The table below lists the maximum shift of a host atom, gap between filled and empty levels, defect formation energy and outward shift of the neighbours of 8 point defects in crystals that contain nitrogen, all calculated with PBEsol in the unnamed code.

| crystal | crystal structure | defect | max. shift of a host atom (Å) | gap between filled and empty levels (eV) | defect formation energy (eV) | mean outward shift of neighbours (Å) |
|---|---|---|---|---|---|---|
| Si3Ge3N8 | P-6 | Si-on-Ge antisite, cell of 42 atoms | 0.09 | 3.22 | −2.47 | −0.1 |
| SiGe3Sn2N8 | R3m | Sn-on-Ge antisite, cell of 28 atoms | 0.11 | 1.38 | 0.85 | 0.1 |
| ScAl2GaN4 | Pm | Al vacancy (site 2 of 2), cell of 31 atoms | 0.35 | 0.43 | 9.15 | 0.3 |
| BC2N | P222_1 | N vacancy, −0.8% biaxial strain in the (010) plane, cell of 63 atoms | 0.14 | 0.25 | 4.94 | 0.1 |
| AlGaPN | Pmn2_1 | Ga-on-P antisite, cell of 32 atoms | 0.33 | 0.11 | 2.15 | 0.1 |
| ScAl2InN4 | I-4 | Sc vacancy, cell of 31 atoms | 0.39 | 0.00 | 9.13 | 0.4 |
| GaAlN2 | R3m | N vacancy (next to 3 Al and 1 Ga), cell of 27 atoms | 0.06 | 0.00 | 5.30 | 0.0 |
| ZrTlCuN2 | P-4m2 | Cu vacancy, cell of 39 atoms | 0.21 | 0.00 | 0.04 | 0.1 |

In this set, the N vacancy in GaAlN2 has the smallest maximum shift of a host atom, at 0.06 Å, and the Sc vacancy in ScAl2InN4 the largest maximum shift of a host atom, at 0.39 Å. A larger maximum shift of a host atom tends to go with a larger outward shift of the neighbours, although not in every case. Comparing the Si-on-Ge antisite in Si3Ge3N8 and the N vacancy in GaAlN2 shows an exception. The maximum shift of a host atom is larger for the Si-on-Ge antisite in Si3Ge3N8 (0.09 Å) than for the N vacancy in GaAlN2 (0.06 Å). The outward shift of the neighbours, however, is smaller for the Si-on-Ge antisite in Si3Ge3N8 (−0.1 Å) than for the N vacancy in GaAlN2 (0.0 Å). Averaged over the 4 entries that contain aluminium, the maximum shift of a host atom comes to 0.28 Å, against 0.14 Å for the remaining crystals. The defects are neutral, and their energies are for atoms exchanged with the pure elements.